### Calculated volume per atom, formation energy and density for crystals of space group P-4m2

We calculated the volume per atom, formation energy and density of 14 crystals of space group P-4m2 with MACE-MPA-0, using MACE. The results are listed below. Not all of these crystals are necessarily possible to make, and calculations of this kind cannot decide this. Some exist only on paper.

| crystal | volume per atom (Å³) | formation energy (eV/atom) | density (g/cm³) |
|---|---|---|---|
| Zr3SiO8 | 11.25 | -3.0243 | 5.3 |
| TiCo8Mo3 | 12.19 | -0.0343 | 9.2 |
| ScAlN2 | 12.51 | -1.4426 | 3.3 |
| LaNbO4 | 12.75 | -2.9312 | 6.4 |
| Nb2Al3Co3 | 13.85 | -0.2344 | 6.6 |
| NiPd2PtGe2 | 15.03 | -0.4597 | 11.3 |
| Nb2Co2SiGe | 15.51 | -0.4557 | 7.2 |
| Mn2CoCuSb2 | 17.73 | -0.0727 | 7.4 |
| ZrHfS4 | 20.79 | -1.3038 | 5.3 |
| TiNbSe4 | 21.44 | -0.5809 | 5.9 |
| Zr2GaBiTe2 | 23.95 | -0.6569 | 8.3 |
| HfGeSn2O8 | 27.70 | -1.9762 | 3.1 |
| ZnCdTe2 | 33.17 | -0.4834 | 5.4 |
| MgMnTe2 | 33.77 | -0.5298 | 4.1 |

Of all entries, TiCo8Mo3 has the highest formation energy (-0.0343 eV/atom) and Zr3SiO8 the lowest formation energy (-3.0243 eV/atom). The formation energy and the density tend to rise together: a higher formation energy usually comes with a higher density. MgMnTe2 and LaNbO4 go against this tendency. MgMnTe2 has the higher formation energy (-0.5298 eV/atom against -2.9312 eV/atom), yet its density is lower: 4.1 g/cm³ against 6.4 g/cm³. Likewise, the density of Nb2Al3Co3 is lower than that of Zr2GaBiTe2 (6.6 g/cm³ against 8.3 g/cm³), even though Nb2Al3Co3 has the higher formation energy, -0.2344 eV/atom against -0.6569 eV/atom.